Here 13 nitrogen interstitials are compared by their maximum atomic spin moment and gap between filled and empty levels, each value calculated with HSE06@PBE as implemented in GPAW. Structural relaxation was not part of these runs: it had been done before with PBEsol.

| crystal | crystal structure | defect | max. spin moment of an atom (μB) | gap between filled and empty levels (eV) |
|---|---|---|---|---|
| Si2GeN4 | P2_1/m | N interstitial, cell of 29 atoms | 0.293 | 2.817 |
| GaAl3N4 | P-42m | N interstitial, −3% biaxial strain in the (001) plane, cell of 33 atoms | 0.224 | 1.726 |
| AlN | wurtzite | N interstitial, −0.5% biaxial strain in the (0001) plane, cell of 37 atoms | 0.221 | 1.762 |
| Al5GaN6 | P31m | N interstitial, cell of 37 atoms | 0.220 | 1.756 |
| Si5GeN8 | I-4 | N interstitial, cell of 29 atoms | 0.185 | 1.581 |
| AlBN2 | Pm | N interstitial, cell of 33 atoms | 0.183 | 1.406 |
| Ge3N4 | P31c | N interstitial, cell of 29 atoms | 0.177 | 2.080 |
| Ge2SiN4 | Cc | N interstitial, cell of 29 atoms | 0.176 | 1.501 |
| Si3N4 | P6_3/m | N interstitial, cell of 29 atoms | 0.162 | 2.212 |
| GaAlN2 | C222 | N interstitial, −1.5% biaxial strain in the (110) plane, cell of 33 atoms | 0.158 | 1.769 |
| Hf3Ge3N8 | R3 | N interstitial, cell of 29 atoms | 0.151 | 1.259 |
| HfSi5N8 | I-4 | N interstitial, cell of 29 atoms | 0.144 | 1.413 |
| RbC2N3 | Pbcm | N interstitial, cell of 25 atoms | 0.132 | 2.110 |

The gap between filled and empty levels ranges from 1.259 eV for the N interstitial in Hf3Ge3N8 up to 2.817 eV for the N interstitial in Si2GeN4. Plotted against each other, maximum atomic spin moment and gap between filled and empty levels would show no clear trend in this table.